This table contains 10 crystals of the Cu3Au type. Their density and lattice parameter a were computed in VASP 6.6.1 with LDA.

```
crystal  density (g/cm³)   a (Å)
TiCo3               8.93  3.4876
Fe3Ge               9.00  3.5389
Cu3Sb               9.42  3.8044
HfIr3              21.10  3.9025
CaZn3               5.41  4.1708
GdIn3               9.00  4.5244
In3Sb               7.75  4.6405
Ca3Mg               1.82  5.0927
BaSr3               3.28  5.8710
K3Na                1.04  6.0791
```

Crystals with a higher density tend to have a smaller lattice parameter a. This tendency is not followed by HfIr3 and TiCo3. Although HfIr3 has the higher density (21.10 g/cm³, compared with 8.93 g/cm³ for TiCo3), its lattice parameter a of 3.9025 Å is larger than the 3.4876 Å of TiCo3. Although TiCo3 and GdIn3 have almost equal densities (8.93 g/cm³ and 9.00 g/cm³), their lattice parameters a are clearly different, at 3.4876 Å and 4.5244 Å. The largest lattice parameter a in the table is found for K3Na (6.0791 Å), the smallest for TiCo3 (3.4876 Å).